We calculated the densities of states near the Fermi level of 13 crystals of space group Pm with PBEsol, using GPAW, and collected the results in the table below. The mean atomic mass was not a result of the calculations but followed from the chemical formula.

| crystal | mean atomic mass (u) | DOS within 0.2 eV of the Fermi level (states/eV per atom) |
|---|---|---|
| AuPt | 196.03 | 0.83 |
| Hg3Pt3Sn2 | 178.05 | 0.34 |
| Hf2VNiSi4 | 72.37 | 0.49 |
| Ag4AuPdSn2 | 121.54 | 0.31 |
| NiPt3Si4 | 94.53 | 0.27 |
| AlCu2Ag | 65.49 | 0.28 |
| MnAl5Co2CuPt | 56.63 | 0.53 |
| Ta3CrCN3 | 81.11 | 0.16 |
| HfNb3Si2Ge2 | 82.33 | 0.56 |
| Zr2TiMoSi4 | 54.83 | 0.58 |
| Ni3Cu2AuSn2 | 92.20 | 0.52 |
| CuAg4AuSn4 | 116.68 | 0.32 |
| Ni3Ag3Mo2 | 86.45 | 0.84 |

Among these crystals, the density of states near the Fermi level was highest for Ni3Ag3Mo2, with 0.84 states/eV per atom, and lowest for Ta3CrCN3, with 0.16 states/eV per atom. The mean atomic mass and the density of states near the Fermi level did not follow each other in any evident way. The crystals Ta3CrCN3 and HfNb3Si2Ge2 had nearly the same mean atomic mass (81.11 u and 82.33 u) but clearly different values of density of states near the Fermi level (0.16 states/eV per atom and 0.56 states/eV per atom).